### Comparing density and volume per atom across crystals that contain indium

For 16 crystals that contain indium, we worked out the density and volume per atom. The method was PBE+D3(BJ), and the program was VASP. The table shows the values. Unlike the other columns, the mean atomic mass is not calculated. It is taken from the formula.

```
crystal        structure  density (g/cm³)  volume per atom (Å³)  mean atomic mass (u)
InTeI             P2_1/c            5.804                35.220                   123
In2TeSe               Cm            5.590                32.395                   109
GaIn3Te2Se2         P3m1            5.587                30.737                   103
In2Sb2Te5S            P1            6.329                29.997                   114
InSbTe2Se             Cm            6.455                29.363                   114
Ga2In2TeSe3           Cm            5.402                28.190                    92
Ga3In9TeSe9S2       P31m            5.288                28.063                    89
In4As3P               Cm            5.339                27.797                    89
InSbSe3             C2/m            6.153                25.555                    95
GaInSeS               Pm            4.847                25.315                    74
Ga5InSe6              Cm            5.139                25.235                    78
VInP2Cl2              Cm            3.506                23.573                    50
Ga5InS6               Cm            4.091                22.180                    55
ScInCS              P3m1            4.132                20.481                    51
InAg             WC type            9.141                20.226                   111
AlIn2B3N6            P-6            4.066                12.696                    31
```

There is a trend in the table. Crystals with a higher density tend to have a higher mean atomic mass. InAg and InTeI go against this trend. The density of InAg is higher (9.141 g/cm³ against 5.804 g/cm³). But its mean atomic mass is lower (111 u against 123 u). InTeI has heavier atoms than InAg, but it is less dense. The reason is that its atoms take up more room. The volume per atom is 35.220 Å³ for InTeI and 20.226 Å³ for InAg. In the table, the density ranges from 3.506 g/cm³ for VInP2Cl2 to 9.141 g/cm³ for InAg. So InAg has the highest density and VInP2Cl2 the lowest density.